**Densities of states near the Fermi level of crystals of space group I4/mmm**

The densities of states near the Fermi level shown here for 17 crystals of space group I4/mmm were obtained by calculation, with r2SCAN+rVV10 as the method and VASP as the program. The structures used here were not relaxed with the same method. They had been relaxed earlier with PBEsol. The column for mean atomic mass is determined by the formula alone, not by the calculations.

| crystal | mean atomic mass (u) | DOS within 0.2 eV of the Fermi level (states/eV per atom) |
|---|---|---|
| Ba2CuTeO6 | 56.2 | 0.062 |
| ZnCd2N2 | 63.6 | 0.080 |
| CoNi2Si6 | 38.3 | 0.136 |
| WGe2 | 109.7 | 0.207 |
| Hf3CN2 | 95.9 | 0.224 |
| Zr3CN2 | 52.3 | 0.256 |
| CuAuSn | 126.4 | 0.278 |
| YCo2B2 | 45.7 | 0.308 |
| Ti3CN2 | 30.6 | 0.336 |
| Al2In | 56.3 | 0.416 |
| Nd2CuO4 | 59.4 | 0.432 |
| YNi2B2C | 40.0 | 0.442 |
| TlCu2Se2 | 97.9 | 0.449 |
| YCo2Si2 | 52.6 | 0.458 |
| YCo2Ge2 | 70.4 | 0.494 |
| IrRe3 | 187.7 | 0.689 |
| Nd2PdO4 | 65.6 | 2.390 |

The highest density of states near the Fermi level in the table belongs to Nd2PdO4, at 2.390 states/eV per atom, and the lowest to Ba2CuTeO6, at 0.062 states/eV per atom. If we set the mean atomic mass against the density of states near the Fermi level, no clear pattern emerges for these crystals. Consider the series Ti3CN2 0.336 states/eV per atom, Zr3CN2 0.256 states/eV per atom, Hf3CN2 0.224 states/eV per atom. Only one element changes, moving down its group, and each step brings a smaller value of the density of states near the Fermi level. Among the crystals, 3 contain oxygen. Their mean density of states near the Fermi level is 0.961 states/eV per atom, whereas that of the others is 0.341 states/eV per atom.